The table below lists the mean nearest-neighbour distance and surface energy of 16 films that contain silicon, all calculated with MACE-MPA-0 in MACE.

```
crystal          crystal structure    film  mean nearest-neighbour distance (Å)  surface energy (J/m²)
BaSi(001)                     Cmcm   6.1 Å                               2.8534                    0.5
WSi2(001)                   I4/mmm  15.7 Å                               2.5744                    2.2
TiSiGe(001)                   C2/c  10.8 Å                               2.5705                    1.5
WMoSi4(100)                   Cmmm   6.8 Å                               2.5425                    2.1
RuSi(110)                CsCl type  12.5 Å                               2.4950                    1.7
TiTaSi2Ge2(110)               F222   6.3 Å                               2.4910                    1.7
Li2ZnSi3(11-20)               P3m1   6.1 Å                               2.4872                    0.7
VPtSi(10-10)              P6_3/mmc   3.6 Å                               2.4821                    1.6
PdPtSi2(010)                Pmn2_1  16.6 Å                               2.4360                    1.5
ErNiRuSi2(100)               I-4m2   4.0 Å                               2.4295                    1.7
PtSi(100)                     Pnma  11.3 Å                               2.4099                    1.5
TiNiSi(100)                 P4/nmm   5.4 Å                               2.3843                    2.3
NiPdSi2(110)                  Pmm2   4.6 Å                               2.3766                    0.8
CoNiSiGe(100)                 P2_1   9.0 Å                               2.3492                    1.0
CoSi(001)                    P2_13   8.9 Å                               2.2986                    2.0
SiGeO4(100)                 Pmn2_1   8.3 Å                               1.7731                    2.0
```

Do not look for a trend between the surface energy and the mean nearest-neighbour distance here, because the table does not show one. The largest mean nearest-neighbour distance belongs to BaSi(001), with 2.8534 Å, and the smallest mean nearest-neighbour distance to SiGeO4(100), with 1.7731 Å.